This table collects 18 crystals that contain hafnium together with their volume per atom and formation energy. The values come from calculations with PBE+D3(BJ), run in VASP. The mean atomic mass only depends on which atoms are in the formula, so it is not part of the calculated results.

\begin{tabular}{lrrrr}
\hline
crystal & structure & mean atomic mass (u) & volume per atom (Å³) & formation energy (eV/atom) \\
\hline
HfI4 & P2/c & 137 & 39.6 & -1.237 \\
HfSnTe2Se2 & Pm & 118 & 28.5 & -0.619 \\
HfMoTe4 & Pmn2\_1 & 131 & 25.7 & -0.411 \\
HfSnP2Br2 & Pm & 86 & 24.6 & -0.619 \\
Zr2HfSe6 & C2/m & 93 & 24.3 & -1.339 \\
Hf2Mo2Te3Se5 & P3m1 & 111 & 23.3 & -0.672 \\
Hf2Pt3Se10 & P-3m1 & 115 & 21.8 & -0.758 \\
HfNbSn2S8 & Cm & 64 & 21.7 & -0.901 \\
ZrHfS4 & P2\_1/m & 66 & 21.7 & -1.679 \\
HfTaSe2S2 & Pm & 97 & 21.1 & -1.215 \\
HfPtSe2S2 & P-3m1 & 99 & 20.7 & -0.885 \\
HfPtS4 & C2/m & 84 & 20.1 & -0.981 \\
ZrHfVS6 & P3m1 & 57 & 19.9 & -1.376 \\
ZrHfTi2S8 & P3m1 & 52 & 19.9 & -1.517 \\
ZrHfMo2S8 & Pm & 60 & 19.0 & -1.161 \\
HfNbMoS6 & P3m1 & 62 & 18.7 & -1.133 \\
HfPbPN & R3m & 108 & 18.4 & -0.624 \\
HfW3S8 & P-6m2 & 82 & 18.3 & -1.021 \\
\hline
\end{tabular}

As a general tendency, the volume per atom is larger where the mean atomic mass is higher. HfPbPN and HfNbSn2S8 go against this. With 108 u, HfPbPN has the higher mean atomic mass (for HfNbSn2S8 it is 64 u), but the volume per atom of HfPbPN, 18.4 Å³, is smaller than that of HfNbSn2S8, 21.7 Å³. We can split the table into two groups: 10 crystals that contain sulfur, with a mean volume per atom of 20.1 Å³, and the rest, with a mean of 25.8 Å³. The volume per atom runs from 18.3 Å³ for HfW3S8 up to 39.6 Å³ for HfI4.